## Volume per atom and formation energy of crystals that contain germanium

For 13 crystals that contain germanium, the table gives the volume per atom and formation energy, as calculated with mBEEF in VASP.

```
crystal      structure  volume per atom (Å³)  formation energy (eV/atom)
GeBi2Te2Se2       R-3m                  27.5                       0.084
PdGe              Pnma                  15.8                      -0.581
GeSb2Te2Se2       R-3m                  26.0                       0.096
GeSeS           P4/mbm                  20.9                       0.151
InNi4Ge3         Im-3m                  13.1                      -0.073
ZnGeP2           I-42d                  20.0                      -0.247
ZnGeO3             R3c                   9.6                      -1.676
Hf2SiGeO8        I-4m2                  11.1                      -3.153
GaNi4Ge3         Im-3m                  12.2                      -0.206
HfTi5Ge4          P4/m                  16.3                      -0.681
Be2GeSnAs4         I-4                  20.9                      -0.255
TiGeO4           I-4m2                  11.0                      -2.557
BeAg2GeS4          I-4                  19.9                      -0.510
```

Range of the volume per atom: from 9.6 Å³ for ZnGeO3 to 27.5 Å³ for GeBi2Te2Se2. Crystals with a larger volume per atom mostly have a higher formation energy as well. Counterexample: HfTi5Ge4 and GaNi4Ge3. Volume per atom: 16.3 Å³ and 12.2 Å³. Formation energy: -0.681 eV/atom and -0.206 eV/atom. So HfTi5Ge4 has the larger volume per atom and yet the lower formation energy. Mean volume per atom: 24.8 Å³ for the 3 crystals that contain selenium, 15.0 Å³ for the rest.